Films with (100) faces: mean nearest-neighbour distance and surface energy

For 13 films with (100) faces we calculated the mean nearest-neighbour distance and surface energy with MACE-MPA-0, using MACE 0.3.16, and collected the results in the table below.

| crystal | crystal structure | film | mean nearest-neighbour distance (Å) | surface energy (J/m²) |
|---|---|---|---|---|
| EuAl4(100) | I4/mmm | 4.3 Å | 2.78 | 0.96 |
| NiPd(100) | C2/m | 17.4 Å | 2.54 | 1.56 |
| Ga3In2As5(100) | Imm2 | 4.2 Å | 2.48 | 0.44 |
| CrFeAs(100) | P4/nmm | 7.1 Å | 2.45 | 1.38 |
| WP2(100) | C2/m | 14.9 Å | 2.41 | 1.61 |
| CoNiSiGe(100) | P2_1 | 4.5 Å | 2.36 | 1.03 |
| TaWN2(100) | Imm2 | 5.8 Å | 2.06 | 2.15 |
| HfSnO4(100) | Cmmm | 10.3 Å | 2.05 | 0.95 |
| MgNiF4(100) | Cmmm | 9.9 Å | 1.98 | 0.79 |
| IrO2(100) | rutile | 9.1 Å | 1.97 | 1.73 |
| HfTiO4(100) | P-42_1m | 4.7 Å | 1.87 | 0.79 |
| Al2O3(100) | C2/m | 5.8 Å | 1.80 | 0.58 |
| SiO2(100) | rutile | 18.9 Å | 1.77 | 0.96 |

The highest surface energy here is that of TaWN2(100), 2.15 J/m², and the lowest is that of Ga3In2As5(100), 0.44 J/m². The mean nearest-neighbour distance and the surface energy do not follow each other in any clear way here. Compare TaWN2(100) and HfSnO4(100). Their mean nearest-neighbour distances, 2.06 Å and 2.05 Å, are close, while their surface energies are not: 2.15 J/m² for TaWN2(100), 0.95 J/m² for HfSnO4(100).